Calculated formation energy and band gap for crystals of 5 elements

The following table gives the formation energy and band gap for 14 crystals of 5 elements. The values are results of r2SCAN calculations run in VASP.

| crystal | structure | formation energy (eV/atom) | band gap (eV) |
|---|---|---|---|
| CoNi4Pt2RuSi8 | Cm | -0.5351 | 0.0 |
| BaSrZrNbO6 | Pmmm | -3.3660 | 0.0 |
| CaMgSnPBr3 | Pmmm | -1.2463 | 0.0 |
| Al2In4B2Sb3As5 | P1 | -0.0780 | 0.0 |
| ZrHf4Ti2IrSi8 | Pm | -0.7375 | 0.0 |
| Be2SiGeAs2P2 | P1 | -0.3313 | 0.9 |
| Al2Ga2SbAs2P | Ama2 | -0.4514 | 1.1 |
| CsRbAgAsCl6 | F-43m | -1.3941 | 1.4 |
| KMnCO3F | P-6m2 | -2.0697 | 2.9 |
| BaSrCaWO6 | I-4 | -3.0770 | 3.5 |
| Y4Hf2TiSnO14 | C2/m | -3.6171 | 3.6 |
| LuScTaNbO8 | P2 | -3.4752 | 4.2 |
| BaSr2Zr2SnO9 | Cmmm | -3.2505 | 4.3 |
| LaLuScAlO6 | R3 | -3.5701 | 4.4 |

The data suggest an inverse link between formation energy and band gap, in the sense that a smaller band gap is mostly found together with a higher formation energy. A counterexample is provided by Al2Ga2SbAs2P and BaSrZrNbO6. The former has the higher formation energy, -0.4514 eV/atom as opposed to -3.3660 eV/atom, but the larger band gap, 1.1 eV as opposed to 0.0 eV. Another case of this kind concerns Be2SiGeAs2P2 and CaMgSnPBr3. The formation energy of Be2SiGeAs2P2, at -0.3313 eV/atom, is higher than the -1.2463 eV/atom found for CaMgSnPBr3. Nevertheless, its band gap is larger, with 0.9 eV compared with 0.0 eV. Separating out the 7 crystals that contain oxygen gives a mean band gap of 3.3 eV for this subset and 0.5 eV for the others. It should be kept in mind that not every crystal considered here is known to be synthesisable. Some exist only as calculated structures.